**Calculated density of states near the Fermi level and Fermi velocity of crystals of two elements**

The table lists the density of states near the Fermi level and Fermi velocity of 17 crystals of two elements, calculated with PBE in Elk. The calculations start from structures that had already been relaxed with PBEsol. The mean atomic mass requires no calculation beyond the formula, so it is not a computed result.

\begin{tabular}{lrrrr}
\hline
crystal & structure & mean atomic mass (u) & DOS within 0.2 eV of the Fermi level (states/eV per atom) & mean Fermi velocity (×10⁵ m/s) \\
\hline
GaIn2 & I4/mmm & 99.8 & 0.39 & 11.4 \\
WMo & P2\_1/m & 139.9 & 0.51 & 7.4 \\
SrCd & CsCl type & 100.0 & 0.69 & 5.8 \\
TaGa3 & I4/mmm & 97.5 & 0.20 & 3.8 \\
FePd & P4/mmm & 81.1 & 2.49 & 2.4 \\
AlIn3 & P4/mmm & 92.9 & 0.48 & 10.2 \\
WP & WC type & 107.4 & 0.38 & 6.9 \\
V2N & CdI2 type & 38.6 & 0.55 & 4.0 \\
TiAl2 & P-3m1 & 33.9 & 0.93 & 3.9 \\
Ni2Pt & P-3m1 & 104.2 & 2.50 & 2.1 \\
CdSi2 & CdI2 type & 56.2 & 0.24 & 10.7 \\
TaRu & R-3m & 141.0 & 1.18 & 4.3 \\
RuW & WC type & 142.5 & 0.79 & 5.2 \\
PdPt & P4/mmm & 150.8 & 1.78 & 3.3 \\
ZnAl & Cmmm & 46.2 & 0.37 & 13.4 \\
WGe2 & I4/mmm & 109.7 & 0.28 & 4.6 \\
HfNb & P2\_1/m & 135.7 & 1.34 & 3.0 \\
\hline
\end{tabular}

There is a tendency for the Fermi velocity to be lower where the density of states near the Fermi level is higher. One counterexample is WMo, whose density of states near the Fermi level of 0.51 states/eV per atom is higher than that of TaGa3 (0.20 states/eV per atom), although its Fermi velocity, 7.4 ×10⁵ m/s, is higher than the 3.8 ×10⁵ m/s of TaGa3. AlIn3 and WGe2 also go against the trend. AlIn3 has the higher density of states near the Fermi level of the two, 0.48 states/eV per atom against 0.28 states/eV per atom, and still its Fermi velocity is higher, with 10.2 ×10⁵ m/s for AlIn3 and 4.6 ×10⁵ m/s for WGe2. Of the crystals in the table, Ni2Pt has the highest density of states near the Fermi level at 2.50 states/eV per atom, and TaGa3 has the lowest, at 0.20 states/eV per atom.